# Calculated minimum optical phonon frequency, maximum zone-centre phonon frequency without LO shift and volume per atom for crystals of space group Fm-3m

For 7 crystals of space group Fm-3m, the minimum optical phonon frequency, maximum zone-centre phonon frequency without LO shift and volume per atom given below were calculated with r2SCAN+D3(BJ) using the unnamed plane-wave code.

\begin{tabular}{lrrr}
\hline
crystal & min. optical phonon at Γ (cm⁻¹) & max. phonon at Γ, no LO shift (cm⁻¹) & volume per atom (Å³) \\
\hline
TiCd2SiO6 & -279 & 930 & 10.1 \\
Ba2LaSbO6 & -113 & 760 & 16.1 \\
Cs2PdI6 & 25 & 198 & 40.6 \\
Cs2SiF6 & 69 & 721 & 19.1 \\
Ba2YSbO6 & 21 & 770 & 14.9 \\
Ba2LuSbO6 & 69 & 768 & 14.5 \\
Ba2TiSiO6 & 129 & 724 & 11.6 \\
\hline
\end{tabular}

Crystals with a higher maximum zone-centre phonon frequency without LO shift mostly have a smaller volume per atom. Ba2YSbO6 and Ba2TiSiO6 go against this tendency: Ba2YSbO6 has the higher maximum zone-centre phonon frequency without LO shift (770 cm⁻¹ against 724 cm⁻¹), yet its volume per atom, 14.9 Å³, is larger than that of Ba2TiSiO6, 11.6 Å³. Averaged over the 4 crystals that contain barium, the volume per atom is 14.3 Å³. For the remaining crystals the mean is 23.3 Å³. The phonon table lists imaginary frequencies as negative values. Where such values appear, the structure cannot be stable in the form used for the calculation.